# Computed mean nearest-neighbour distance and maximum atomic spin moment of sheets that contain tin

Here 7 sheets that contain tin are listed with mean nearest-neighbour distance and maximum atomic spin moment. These values were calculated in GPAW with PBEsol.

| crystal | mean nearest-neighbour distance (Å) | max. spin moment of an atom (μB) |
|---|---|---|
| CrSnTe3 | 2.733 | 2.80 |
| Hf2MoSnS8 | 2.481 | 0.36 |
| Cr2GeSnTe6 | 2.656 | 2.80 |
| V3SnS8 | 2.383 | 0.89 |
| Hf2VSnS8 | 2.455 | 0.96 |
| CrWSn2S8 | 2.278 | 1.25 |
| CuSnO2 | 2.003 | 0.19 |

The maximum atomic spin moment and the mean nearest-neighbour distance tend to rise together in this table. The tendency fails for CrWSn2S8 and Hf2MoSnS8. The maximum atomic spin moment is 1.25 μB for CrWSn2S8 and 0.36 μB for Hf2MoSnS8. The mean nearest-neighbour distance is 2.278 Å for CrWSn2S8 and 2.481 Å for Hf2MoSnS8, so that of CrWSn2S8 is smaller.